Computed maximum atomic spin moment and distance to the site's neighbours of selected nitrogen-doped crystals

Here we collect calculated maximum atomic spin moment and distance to the site's neighbours for 8 nitrogen-doped crystals. The calculations used PBEsol and were run in VASP.

| crystal | crystal structure | defect | max. spin moment of an atom (μB) | mean distance to neighbours (Å) |
|---|---|---|---|---|
| SiBi12O20 | I23 | N-doped, cell of 33 atoms | 0.36 | 2.236 |
| KTaO3 | cubic perovskite | N-doped, cell of 40 atoms | 0.44 | 2.015 |
| LiGaO2 | R-3m | N-doped, cell of 28 atoms | 0.46 | 2.114 |
| LiTaO3 | Cmcm | N-doped, cell of 30 atoms | 0.49 | 1.967 |
| Ta2O5 | Pbam | N-doped, cell of 28 atoms | 0.50 | 1.987 |
| SnSiO4 | P2_1 | N-doped, cell of 24 atoms | 0.53 | 1.735 |
| LaB2ClO4 | P-1 | N-doped, cell of 32 atoms | 0.54 | 1.389 |
| GeO2 | Pbcn | N-doped, cell of 24 atoms | 0.55 | 1.916 |

The distance to the site's neighbours is largest for N-doped SiBi12O20 (2.236 Å) and smallest for N-doped LaB2ClO4 (1.389 Å). The distance to the site's neighbours and the maximum atomic spin moment tend to move in opposite directions here: a larger distance to the site's neighbours usually comes with a smaller maximum atomic spin moment. Compare N-doped LiGaO2 with N-doped KTaO3. Although N-doped LiGaO2 has the larger distance to the site's neighbours (2.114 Å versus 2.015 Å), its maximum atomic spin moment of 0.46 μB is larger than the 0.44 μB of N-doped KTaO3.